### Density, formation energy and mean nearest-neighbour distance in a set of crystals of space group C2/m

I used CP2K with PBE to calculate the density, formation energy and mean nearest-neighbour distance of 8 crystals of space group C2/m, and the table lists the results. The column of mean atomic masses is derived from the formulas alone.

| crystal | density (g/cm³) | formation energy (eV/atom) | mean nearest-neighbour distance (Å) | mean atomic mass (u) |
|---|---|---|---|---|
| ReGe2 | 11.111 | 0.0483 | 2.569 | 110 |
| TiNbSi4 | 4.733 | −0.4689 | 2.508 | 42 |
| Pd4SiGe | 8.845 | −0.4765 | 2.483 | 88 |
| Ru3PbO8 | 7.436 | −0.9407 | 1.986 | 53 |
| Na2CO3 | 2.445 | −1.7283 | 1.691 | 18 |
| Ga2O3 | 5.610 | −1.7951 | 1.897 | 37 |
| Hf2Ti5N7 | 8.019 | −1.8012 | 2.150 | 50 |
| ZrHf4O10 | 9.828 | −3.5054 | 2.182 | 64 |

Crystals with a higher mean atomic mass mostly have a larger mean nearest-neighbour distance as well. The tendency does not hold for Ru3PbO8 and TiNbSi4. The mean atomic mass is 53 u for Ru3PbO8 and 42 u for TiNbSi4, so it is higher for Ru3PbO8, whereas the mean nearest-neighbour distance of Ru3PbO8 (1.986 Å) is smaller than that of TiNbSi4 (2.508 Å). ReGe2 has the largest mean nearest-neighbour distance in the table, at 2.569 Å, while Na2CO3 has the smallest, at 1.691 Å. Volumes calculated with PBE tend to be slightly larger than measured ones, so the densities come out slightly too low.